### Degree of spin polarisation near the Fermi level, formation energy, net spin moment per atom and volume per atom of crystals that contain iron

We used Quantum ESPRESSO with PBE to calculate the degree of spin polarisation near the Fermi level, formation energy, net spin moment per atom and volume per atom of 13 crystals that contain iron. The table shows the values.

\begin{tabular}{lrrrrr}
\hline
crystal & structure & degree of spin polarisation (\%) & formation energy (eV/atom) & net moment per atom (μB) & volume per atom (Å³) \\
\hline
Li4FeCuO4 & P2/m & 95.7 & -1.42 & 0.3 & 9.7 \\
Fe2CoPd & P-6m2 & 75.0 & 0.09 & 1.9 & 12.7 \\
FeCo7 & Fmmm & 72.2 & 0.01 & 1.8 & 11.0 \\
FeCo2Ni & R-3m & 70.9 & 0.03 & 1.6 & 11.1 \\
TiFeNi3Pt3 & P-4m2 & 67.1 & -0.46 & 0.7 & 13.4 \\
FeNi & WC type & 59.2 & 0.00 & 1.6 & 11.3 \\
Fe6SiGe & P4/mmm & 58.7 & -0.17 & 1.6 & 11.7 \\
Fe2Co3Pt3 & P-4m2 & 58.5 & -0.14 & 1.5 & 13.1 \\
AlFeNiPt & F-43m & 57.5 & -0.44 & 0.9 & 13.3 \\
Fe2Ni3Pt3 & P-4m2 & 55.8 & -0.19 & 1.2 & 13.2 \\
MnFe3 & P4/mmm & 53.3 & 0.07 & 1.9 & 11.2 \\
FePt2 & P-3m1 & 37.1 & -0.17 & 1.2 & 14.7 \\
FeNi3B2 & Fmm2 & 30.8 & -0.24 & 0.4 & 8.9 \\
\hline
\end{tabular}

The highest formation energy in the table is that of Fe2CoPd, 0.09 eV/atom. The lowest is that of Li4FeCuO4, −1.42 eV/atom. Crystals with a larger net spin moment per atom mostly have a higher formation energy as well. The tendency does not hold for Fe6SiGe and Fe2Co3Pt3. Although the net spin moment per atom of Fe6SiGe is larger (1.6 μB against 1.5 μB), its formation energy is lower (−0.17 eV/atom against −0.14 eV/atom).